Table of minimum direct gaps for crystals of space group P-3m1

Calculations with GLLB-SC, carried out in GPAW, yielded the minimum direct gaps of the 17 crystals of space group P-3m1 shown in the table. Before the present calculations, all structures had been relaxed using PBEsol. The column of mean atomic mass is taken from the formulae and does not depend on the calculations.

```json
[
  {"crystal": "SnPb2Te2Se", "minimum direct gap (eV)": 0.649, "mean atomic mass (u)": 145},
  {"crystal": "CaMg2As2", "minimum direct gap (eV)": 3.052, "mean atomic mass (u)": 48},
  {"crystal": "Ca2PbF6", "minimum direct gap (eV)": 7.801, "mean atomic mass (u)": 45},
  {"crystal": "ScGa2InO6", "minimum direct gap (eV)": 4.436, "mean atomic mass (u)": 40},
  {"crystal": "YInN2", "minimum direct gap (eV)": 2.095, "mean atomic mass (u)": 58},
  {"crystal": "BaCa2F6", "minimum direct gap (eV)": 12.636, "mean atomic mass (u)": 37},
  {"crystal": "Pb3Te2Se", "minimum direct gap (eV)": 1.147, "mean atomic mass (u)": 159},
  {"crystal": "Y2O3", "minimum direct gap (eV)": 7.858, "mean atomic mass (u)": 45},
  {"crystal": "RbAu3Se2", "minimum direct gap (eV)": 3.023, "mean atomic mass (u)": 139},
  {"crystal": "Mg3Sb2", "minimum direct gap (eV)": 1.937, "mean atomic mass (u)": 63},
  {"crystal": "Pb3Se2S", "minimum direct gap (eV)": 0.829, "mean atomic mass (u)": 135},
  {"crystal": "Ba3SrNb2O9", "minimum direct gap (eV)": 5.658, "mean atomic mass (u)": 55},
  {"crystal": "GaIn2N3", "minimum direct gap (eV)": 1.236, "mean atomic mass (u)": 57},
  {"crystal": "Sc2AlN3", "minimum direct gap (eV)": 3.149, "mean atomic mass (u)": 26},
  {"crystal": "BaSr2S3", "minimum direct gap (eV)": 4.813, "mean atomic mass (u)": 68},
  {"crystal": "ScAl3O6", "minimum direct gap (eV)": 7.178, "mean atomic mass (u)": 22},
  {"crystal": "Al2InN3", "minimum direct gap (eV)": 4.435, "mean atomic mass (u)": 35}
]
```

A general tendency is observed for the minimum direct gap to fall as the mean atomic mass rises. One departure is seen for Ca2PbF6, whose mean atomic mass of 45 u is higher than the 26 u of Sc2AlN3, while its minimum direct gap of 7.801 eV is larger than the 3.149 eV of Sc2AlN3. BaSr2S3 and CaMg2As2 constitute a further case that runs counter to the tendency. The mean atomic mass is higher for BaSr2S3, at 68 u versus 48 u, whereas the minimum direct gap is larger for BaSr2S3 (4.813 eV) than for CaMg2As2 (3.052 eV). Values of minimum direct gap extend from 0.649 eV, calculated for SnPb2Te2Se, up to 12.636 eV, calculated for BaCa2F6.